**Density, mean nearest-neighbour distance and formation energy of crystals of three elements**

This table reports the density, mean nearest-neighbour distance and formation energy of 14 crystals of three elements, calculated with PBEsol using VASP. As for the mean atomic mass, it is fixed by the formula and does not depend on the calculations.

```
crystal             density (g/cm³)  mean nearest-neighbour distance (Å)  formation energy (eV/atom)  mean atomic mass (u)
Cu7Ag2Pt3 (P-4m2)             13.04                                 2.60                       -0.06                   104
ScAuGe (P4_222)                8.28                                 2.74                       -0.34                   105
CaLaIn2 (I4/mmm)               5.97                                 3.23                       -0.54                   102
Ge3Te2S (I4/mmm)               5.92                                 2.76                       -0.09                    84
Y3TlP4 (Pm-3m)                 5.53                                 2.82                       -1.09                    74
HfTi3Si8 (Amm2)                5.24                                 2.50                       -0.66                    46
Li4ReO4 (I4/m)                 5.23                                 1.90                       -1.78                    31
Ti4Al3Ru (Im-3m)               5.08                                 2.71                       -0.36                    47
Li3BiSe3 (R3c)                 5.08                                 2.54                       -0.88                    67
Al2SbAs (P-3m1)                5.07                                 2.70                       -0.11                    63
CoNi4Si10 (I4/mmm)             4.95                                 2.31                       -0.50                    38
Si5Sn6C (P3m1)                 4.80                                 2.46                        0.49                    72
YMg2B6 (Cmmm)                  3.61                                 2.03                       -0.30                    22
Ti2P4Se (P-6m2)                3.20                                 2.35                       -0.07                    43
```

- Across the table, the mean nearest-neighbour distance ranges from 1.90 Å for Li4ReO4 to 3.23 Å for CaLaIn2.
- Crystals with a higher mean atomic mass tend to have a larger mean nearest-neighbour distance as well.
- Compared with Y3TlP4, Cu7Ag2Pt3 has a higher mean atomic mass (104 u vs. 74 u) and still a smaller mean nearest-neighbour distance (2.60 Å vs. 2.82 Å), contrary to the trend.
- The tendency is also broken by Si5Sn6C and Ti4Al3Ru, since Si5Sn6C, despite its higher mean atomic mass (72 u, compared with 47 u for Ti4Al3Ru), has a mean nearest-neighbour distance of 2.46 Å, which is smaller than the 2.71 Å of Ti4Al3Ru.
- The crystals Cu7Ag2Pt3 and CaLaIn2 have almost the same mean atomic mass, 104 u and 102 u, but clearly different values of mean nearest-neighbour distance, 2.60 Å and 3.23 Å.